## Films with (10-10) faces: calculated minimum direct gap, ionisation energy and electron affinity

We calculate the minimum direct gap, ionisation energy and electron affinity of 12 films with (10-10) faces with PBEsol in the unnamed plane-wave code, and the table below gives the results.

```
crystal	crystal structure	film	minimum direct gap (eV)	ionisation energy (eV)	electron affinity (eV)
ThNa2F6(10-10)	P-62m	20.7 Å	6.65	7.9	1.326
Cs3RbI2Br2(10-10)	R-3m	6.0 Å	3.18	4.8	1.731
LiAgCl2(10-10)	R-3m	5.4 Å	2.47	6.0	3.548
ZnSnF6(10-10)	R-3	6.0 Å	2.52	8.7	6.140
ScGaN2(10-10)	R-3m	3.6 Å	1.36	4.5	3.483
AlAs(10-10)	wurtzite	13.9 Å	1.57	5.4	3.954
InN(10-10)	wurtzite	6.1 Å	0.63	5.2	4.611
CsCaBr3(10-10)	P6_3/mmc	13.4 Å	4.24	6.1	1.862
Al4SbAs3(10-10)	–	14 Å, Sb at the surface	0.76	4.5	3.865
Zn2CdHg3Se3S3(10-10)	P31m	6.2 Å	1.71	5.9	4.235
CdO(10-10)	wurtzite	9.4 Å	0.36	5.7	5.341
MgZnSe2(10-10)	R-3m	6.6 Å	0.70	4.9	4.605
```

- The electron affinity tends to fall as the minimum direct gap rises: where the minimum direct gap is larger, the electron affinity is mostly smaller.
- The tendency does not hold for ZnSnF6(10-10) and Al4SbAs3(10-10). Although ZnSnF6(10-10) has the larger minimum direct gap of the two, 2.52 eV against 0.76 eV, its electron affinity of 6.140 eV is larger than the 3.865 eV of Al4SbAs3(10-10).
- ThNa2F6(10-10) has the largest minimum direct gap in the table, 6.65 eV, and CdO(10-10) has the smallest minimum direct gap, 0.36 eV.